### Calculated minimum direct gap, electron affinity and ionisation energy of single layers

Below are 11 single layers with their minimum direct gap, electron affinity and ionisation energy. All values come from PBEsol+D3 calculations run in GPAW. Structure relaxation was done earlier, with PBE+D3(BJ).

```
crystal	minimum direct gap (eV)	electron affinity (eV)	ionisation energy (eV)
Sb2Se3	0.83	4.25	5.040
GeSn2Se6	0.86	5.23	5.707
Sb2Te2Se	0.96	4.11	4.801
Bi2TeSe2	1.23	4.83	5.923
SiP	1.78	4.01	5.783
InSe	1.95	3.78	5.473
BiSbI6	2.44	3.72	6.003
InBr3	2.91	4.40	7.276
CdCl2	4.01	4.03	8.042
BaSnF4	4.40	1.46	5.610
Mg2BrCl3	5.54	2.33	7.864
```

The electron affinity mostly runs against the minimum direct gap. A crystal whose minimum direct gap is larger usually has a smaller electron affinity. InBr3 and SiP break the pattern. InBr3 has the larger minimum direct gap, 2.91 eV to 1.78 eV, but its electron affinity is larger, 4.40 eV to 4.01 eV. The 5 crystals that contain selenium have a mean electron affinity of 4.44 eV, the others one of 3.33 eV.